For 8 films that contain nickel, the density of states near the Fermi level, surface energy and mean nearest-neighbour distance given below were calculated with PBE using SIESTA 5.4.2.

| crystal | crystal structure | film | DOS within 0.2 eV of the Fermi level (states/eV per atom) | surface energy (J/m²) | mean nearest-neighbour distance (Å) |
|---|---|---|---|---|---|
| NiCuRu2(11-20) | R-3m | 5.2 Å | 1.798 | 2.6 | 2.50 |
| HfNi2Si2(100) | I4/mmm | 7.4 Å | 0.859 | 2.4 | 2.37 |
| HfCoNiSi2(100) | I-4m2 | 7.4 Å | 0.805 | 2.5 | 2.33 |
| SrNi2Ge2(100) | I4/mmm | 12.4 Å | 0.676 | 1.2 | 2.52 |
| In2Ni3Bi2(110) | C2/m | 8.0 Å | 0.668 | 0.9 | 2.64 |
| TiNiCu(110) | I4mm | 11.1 Å | 0.640 | 2.0 | 2.48 |
| AlNi(110) | CsCl type | 18.2 Å | 0.486 | 1.7 | 2.49 |
| Ni2SiGe(110) | Pmm2 | 6.9 Å | 0.377 | 0.9 | 2.36 |

The density of states near the Fermi level ranges from 0.377 states/eV per atom for Ni2SiGe(110) to 1.798 states/eV per atom for NiCuRu2(11-20). Crystals with a higher density of states near the Fermi level generally have a higher surface energy. Although the density of states near the Fermi level of SrNi2Ge2(100) is higher than that of TiNiCu(110) (0.676 states/eV per atom against 0.640 states/eV per atom), its surface energy is lower (1.2 J/m² against 2.0 J/m²).